Films with (110) faces that contain copper, with calculated mean nearest-neighbour distance, surface energy and work function

Each row of the table is one of 13 films with (110) faces that contain copper, and the columns give its mean nearest-neighbour distance, surface energy and work function. The numbers were calculated in GPAW with PBEsol.

\begin{tabular}{lrrrrr}
\hline
crystal & crystal structure & film & mean nearest-neighbour distance (Å) & surface energy (J/m²) & work function (eV) \\
\hline
ScInCu2(110) & Heusler & 4.5 Å & 2.6576 & 1.480 & 4.1 \\
In4Cu(110) & Ccce & 5.4 Å & 2.6425 & 0.552 & 4.2 \\
CuTe(110) & rock salt & 7.6 Å & 2.6089 & 0.685 & 4.8 \\
MgCuBi(110) & half-Heusler & 4.5 Å & 2.6004 & 0.698 & 3.7 \\
NiCuAgSn(110) & F-43m & 8.7 Å & 2.5934 & 1.002 & 4.5 \\
AlCu2Au(110) & Pmmm & 8.8 Å & 2.5812 & 1.099 & 4.9 \\
Al2CuRh(110) & P4/mmm & 8.4 Å & 2.5325 & 1.574 & 4.8 \\
Cu(110) & fcc & 18.9 Å & 2.4983 & 1.904 & 4.4 \\
Al2Cu(110) & antifluorite & 4.1 Å & 2.4642 & 1.386 & 4.5 \\
NiCu2(110) & Immm & 10.2 Å & 2.4588 & 1.840 & 5.1 \\
NiCu3(110) & Pmmm & 4.1 Å & 2.4353 & 1.793 & 5.1 \\
TiAlCoCu(110) & P4mm & 6.0 Å & 2.4325 & 1.859 & 4.3 \\
AlCo2Cu2(110) & Imm2 & 8.3 Å & 2.4234 & 1.782 & 4.8 \\
\hline
\end{tabular}

The largest mean nearest-neighbour distance here is that of ScInCu2(110), 2.6576 Å, and the smallest is that of AlCo2Cu2(110), 2.4234 Å. As a rule, the mean nearest-neighbour distance is smaller where the surface energy is higher. This is a tendency, not a strict law. Compare Cu(110) with AlCo2Cu2(110). Although Cu(110) has the higher surface energy (1.904 J/m², against 1.782 J/m²), its mean nearest-neighbour distance of 2.4983 Å is larger than the 2.4234 Å of AlCo2Cu2(110).